**Computed band gap and mean nearest-neighbour distance of crystals of space group P-6m2**

The table holds calculated band gap and mean nearest-neighbour distance. It covers 13 crystals of space group P-6m2. The method is revPBE+D3(BJ), and the program is CP2K. The mean atomic mass is not a result of the calculations. It follows from the formula. Whether all of these crystals can be made is not shown by these calculations. Some have never been made.

| crystal | band gap (eV) | mean atomic mass (u) | mean nearest-neighbour distance (Å) |
|---|---|---|---|
| KSrCO3F | 4.413 | 29.39 | 1.8467 |
| Al2SeS | 1.085 | 41.25 | 2.3682 |
| KCdCO3F | 1.920 | 32.93 | 1.7808 |
| KCaCO3F | 4.702 | 22.60 | 1.7835 |
| SnC3 | 0.000 | 38.69 | 1.8550 |
| GaInSe2 | 0.541 | 85.62 | 2.5536 |
| Ba2Ag2CS | 0.000 | 89.08 | 2.7030 |
| Na3BrCl2 | 4.129 | 36.63 | 2.8500 |
| Ba2Ag2SeC | 0.000 | 96.90 | 2.7447 |
| AlGaIn2Se6 | 0.000 | 80.02 | 2.5591 |
| Ba2Ag2TeC | 0.000 | 105.00 | 2.8157 |
| AlGaIn2O6 | 1.704 | 42.23 | 1.9733 |
| K3BrCl2 | 4.577 | 44.68 | 3.2029 |

Where the mean atomic mass is higher, the band gap is usually smaller. Compare GaInSe2 with SnC3. The mean atomic mass of GaInSe2, 85.62 u, is higher than the 38.69 u of SnC3. The band gap of GaInSe2, 0.541 eV, is larger than the 0.000 eV of SnC3. This goes against the tendency. The tendency also fails for K3BrCl2 and KCdCO3F. K3BrCl2 has the higher mean atomic mass of the two, with 44.68 u compared to 32.93 u. Its band gap of 4.577 eV is nevertheless larger than the 1.920 eV of KCdCO3F.